**Table of calculated formation energy and band gap: crystals that contain lead**

This table gives calculated values, not measured ones: the formation energy and band gap of 8 crystals that contain lead, obtained with PBEsol in GPAW. The calculations do not produce the mean atomic mass. It comes directly from the chemical formula.

<table>
<tr><th>crystal</th><th>structure</th><th>mean atomic mass (u)</th><th>formation energy (eV/atom)</th><th>band gap (eV)</th></tr>
<tr><td>CdPbTe2</td><td>P4/mmm</td><td>143.7</td><td>-0.271</td><td>0.000</td></tr>
<tr><td>SiPbAs2</td><td>P3m1</td><td>96.3</td><td>0.260</td><td>0.000</td></tr>
<tr><td>MgCd2Pb</td><td>P6_3/mmc</td><td>114.1</td><td>0.139</td><td>0.000</td></tr>
<tr><td>Si2Ge4SnPb</td><td>P3m1</td><td>84.1</td><td>0.177</td><td>0.000</td></tr>
<tr><td>Si3Pb3N8</td><td>Pm</td><td>58.4</td><td>0.073</td><td>0.183</td></tr>
<tr><td>Zn3Pb3SeS5</td><td>P3m1</td><td>88.1</td><td>-0.506</td><td>0.509</td></tr>
<tr><td>SrZrSnPbO6</td><td>P4/mmm</td><td>60.1</td><td>-2.396</td><td>2.016</td></tr>
<tr><td>HfSnPb2O6</td><td>P4/mmm</td><td>80.8</td><td>-1.986</td><td>2.385</td></tr>
</table>

The table shows a tendency for the formation energy to decrease as the band gap increases. The tendency does not hold between Si3Pb3N8 and CdPbTe2: the band gap is 0.183 eV for Si3Pb3N8 and 0.000 eV for CdPbTe2, but the formation energy is 0.073 eV/atom for Si3Pb3N8 and -0.271 eV/atom for CdPbTe2, so Si3Pb3N8 has the higher formation energy. The 3 crystals that contain tin have a mean band gap of 1.467 eV, the others a mean of 0.138 eV.